**Comparing density of states near the Fermi level, change in volume per atom and distance to the site's neighbours across point defects in crystals that contain titanium**

Below are 15 point defects in crystals that contain titanium. Their density of states near the Fermi level, change in volume per atom and distance to the site's neighbours come from calculations with r2SCAN in VASP.

```
crystal     crystal structure                      defect  DOS within 0.4 eV of the Fermi level (states/eV per atom)  change in volume (%)  mean distance to neighbours (Å)
Ti7Nb3Si6               P-62m  Zr-doped, cell of 32 atoms                                                       0.72                 1.034                            3.060
Ti3Sn                P6_3/mmc  Cd-doped, cell of 24 atoms                                                       1.08                -0.080                            2.941
TiAl                     C2/m  Nb-doped, cell of 36 atoms                                                       0.62                 0.236                            2.858
TiVSiGe                  Pmm2                      25% In                                                       0.68                 4.187                            2.829
Ti2SiGe                  Pmma                    12.5% Sb                                                       0.53                 1.829                            2.731
ZrTi3NbN5                I4mm                       10% S                                                       0.41                11.719                            2.578
Ti7C2N5                  C2/m                       20% P                                                       0.40                 8.868                            2.399
Ti2GeC               P6_3/mmc                    12.5% Si                                                       0.42                 3.381                            2.316
Hf5TiN6                P4/mmm                      10% Zr                                                       0.32                 0.414                            2.266
ZrTi5N6                 P-3m1                     16.7% B                                                       0.41                 3.406                            2.265
Hf2Ti3CN4                I4mm                      10% Zr                                                       0.36                 0.188                            2.254
Ti3NbAl2C2               P3m1  Hf-doped, cell of 32 atoms                                                       0.37                 0.930                            2.243
Ti5CN4                   R-3m                      20% Zr                                                       0.36                 5.406                            2.243
Ti4CN3                   R-3m                     16.7% O                                                       0.42                 0.518                            2.193
Ti6CN5                   P2/m                     16.7% V                                                       0.41                -1.677                            2.111
```

The highest density of states near the Fermi level belongs to Cd-doped Ti3Sn, with 1.08 states/eV per atom. The lowest density of states near the Fermi level belongs to Hf5TiN6 with 10% Zr, with 0.32 states/eV per atom. In most cases, a higher density of states near the Fermi level goes with a larger distance to the site's neighbours. There may be exceptions. Ti6CN5 with 16.7% V does not fit the trend when compared with Hf5TiN6 with 10% Zr. It has the higher density of states near the Fermi level of the two (0.41 states/eV per atom and 0.32 states/eV per atom). However, its distance to the site's neighbours is smaller (2.111 Å and 2.266 Å). 8 crystals in the table contain nitrogen. Their mean density of states near the Fermi level is 0.39 states/eV per atom. The other crystals have a mean density of states near the Fermi level of 0.63 states/eV per atom.